### Mean nearest-neighbour distance and density for crystals that contain iridium

For 9 crystals that contain iridium, the table shows mean nearest-neighbour distance and density. These are results of r2SCAN-L calculations run in VASP 6.6.1. The mean atomic mass comes from the formula, not from the calculations.

| crystal | mean nearest-neighbour distance (Å) | density (g/cm³) | mean atomic mass (u) |
|---|---|---|---|
| Ta3Ir (Pm-3n) | 2.656 | 17.773 | 183.8 |
| IrSn (P6/mmm) | 2.745 | 12.780 | 155.5 |
| Al3RhIr2 (P4/mmm) | 2.593 | 11.666 | 94.7 |
| Co2IrSn3 (Cmmm) | 2.640 | 10.237 | 111.0 |
| NiIrSi2 (Pmc2_1) | 2.333 | 9.576 | 76.8 |
| Al3NiIrRu (P4mm) | 2.541 | 9.255 | 72.2 |
| Ti3Ir (Pm-3n) | 2.577 | 8.890 | 84.0 |
| Al3NiCuIr (P4mm) | 2.534 | 8.563 | 65.9 |
| Al2Ir (antifluorite) | 2.537 | 8.134 | 82.1 |

On the whole, the mean nearest-neighbour distance is larger where the mean atomic mass is higher. Not every pair follows the tendency. Ta3Ir has a higher mean atomic mass than IrSn (183.8 u and 155.5 u), but its mean nearest-neighbour distance is smaller (2.656 Å and 2.745 Å).